## Films that contain arsenic: calculated minimum direct gap, electron affinity and ionisation energy

For 12 films that contain arsenic, the minimum direct gap, electron affinity and ionisation energy were calculated in SIESTA at the LDA level and are listed below. Prior to the calculations, each structure was relaxed with PBEsol.

```
crystal             crystal structure    film  minimum direct gap (eV)  electron affinity (eV)  ionisation energy (eV)
AlBAsN(11-20)                     R3m   4.9 Å                      0.3                     4.7                     5.0
AlGa4As3P2(100)                 I-4m2   5.9 Å                      0.6                     5.1                     5.3
In5SbAs4(100)                   I-4m2   8.8 Å                      0.7                     4.2                     4.9
In3Sb2As(11-20)                  P3m1   9.0 Å                      0.8                     4.0                     4.8
AlGa4InAs6(010)                    Cm  18.2 Å                      0.9                     4.3                     5.1
AlGa2As3(010)                    Imm2  18.1 Å                      1.2                     4.3                     5.2
Al2SbAs(11-20)                    R3m   8.4 Å                      1.2                     4.3                     5.1
In3SbAs2(11-20)                  P3m1   4.4 Å                      1.7                     3.7                     5.1
AlGaInAs3(11-20)                 P3m1   4.1 Å                      1.8                     3.7                     5.4
Al2GaIn2As5(11-20)                R3m   4.1 Å                      1.9                     3.8                     5.5
GaIn2AsP2(11-20)                 P3m1   4.1 Å                      1.9                     3.8                     5.5
Al3In2AsP4(11-20)                 R3m   4.0 Å                      2.1                     3.7                     5.7
```

The largest minimum direct gap in the table belongs to Al3In2AsP4(11-20) (2.1 eV), the smallest to AlBAsN(11-20) (0.3 eV). As a general tendency, a larger minimum direct gap goes with a smaller electron affinity in this table.

One exception: AlGa2As3(010) has the larger minimum direct gap (1.2 eV against 0.8 eV for In3Sb2As(11-20)), yet its electron affinity (4.3 eV) is larger than that of In3Sb2As(11-20) (4.0 eV). Averaged over the 8 crystals that contain indium, the minimum direct gap is 1.5 eV, against 0.8 eV for the rest.